The following table gives calculated values for 15 crystals that contain germanium. The elastic constant C13, bulk modulus and minimum optical phonon frequency were computed with PET-MAD-S 1.6, and all runs were performed with UPET 0.3.1.

```
crystal	structure	C13 (GPa)	bulk modulus (GPa)	min. optical phonon at Γ (cm⁻¹)
Ti3SiGe2	P6_3/mmc	102.51	112.0	76.72
ZnGeO3	R-3	99.21	191.4	133.10
TiMoGe2	P4mm	79.13	144.1	131.11
CaMoGeO6	P312	61.43	115.4	-27.06
ZrHfGe2S8	P422	61.36	102.9	86.91
Nb2Ge2BiSb	P4mm	58.43	109.5	95.50
Si14GePb	P-42m	55.86	79.8	71.26
CuGeAsSe	R3m	36.70	66.1	57.45
Si4GeSn5	R3m	34.60	55.0	27.67
SiGe3Sn	R3m	32.04	61.1	36.13
BeGeAs2	R3m	26.44	67.4	75.41
SiGe11	P3m1	24.07	63.1	38.08
Ge5SnTeSe5	P3m1	23.14	29.7	30.38
Ge2SnTe2Se	P3m1	20.06	28.1	45.66
Li4MgHg2Ge	R3m	16.35	40.2	43.42
```

The elastic constant C13 ranges from 16.35 GPa for Li4MgHg2Ge to 102.51 GPa for Ti3SiGe2. Crystals with a higher bulk modulus tend to have a higher elastic constant C13 as well, although the relation is not strict. One departure from the trend concerns TiMoGe2 and Ti3SiGe2. With a bulk modulus of 144.1 GPa, TiMoGe2 lies above Ti3SiGe2 at 112.0 GPa, but its elastic constant C13, 79.13 GPa, is lower than that of Ti3SiGe2, 102.51 GPa. The 4 crystals that contain tin have a mean elastic constant C13 of 27.46 GPa, compared with 56.50 GPa for the others.

As is customary, imaginary phonon frequencies are reported in the table as negative numbers. Their occurrence indicates that this form of the structure is not stable.